**Table of band gap on the k-point mesh and net spin moment per atom: crystals of three elements**

The table lists band gap on the k-point mesh and net spin moment per atom for 12 crystals of three elements, calculated with PBE+U in VASP. Zero stands for any gap under 0.1 eV. The mean atomic mass is derived from the formula alone.

| crystal | gap on the k-point mesh (eV) | net moment per atom (μB) | mean atomic mass (u) |
|---|---|---|---|
| Eu13Mn4Hg7 (R3m) | 0.00 | 3.4 | 150 |
| EuCd4Cu (P-62m) | 0.00 | 1.2 | 111 |
| GdVO4 (I4_1/amd) | 2.97 | 1.2 | 45 |
| EuRe4Ge2 (Pnnm) | 0.00 | 1.0 | 149 |
| La4Mn3O12 (R-3) | 0.85 | 0.5 | 48 |
| Cr2Al4O9 (Pbam) | 1.66 | 0.4 | 24 |
| BaVF5 (Pmma) | 2.41 | 0.3 | 40 |
| Al4NiO7 (Cmcm) | 3.55 | 0.2 | 23 |
| Cd4Fe6O13 (Fmm2) | 1.73 | 0.0 | 43 |
| Fe3GeO5 (Pmn2_1) | 1.41 | 0.0 | 36 |
| FeNi2F9 (P-3m1) | 1.98 | 0.0 | 29 |
| EuMgPb (Pnma) | 0.00 | 0.0 | 128 |

For the 4 crystals that contain europium, the mean band gap on the k-point mesh comes to 0.00 eV. The remaining crystals give 2.07 eV. A higher mean atomic mass tends to go with a smaller band gap on the k-point mesh. Against this tendency, the mean atomic mass of GdVO4 exceeds that of Cr2Al4O9 (45 u against 24 u), while its band gap on the k-point mesh is larger: 2.97 eV against 1.66 eV.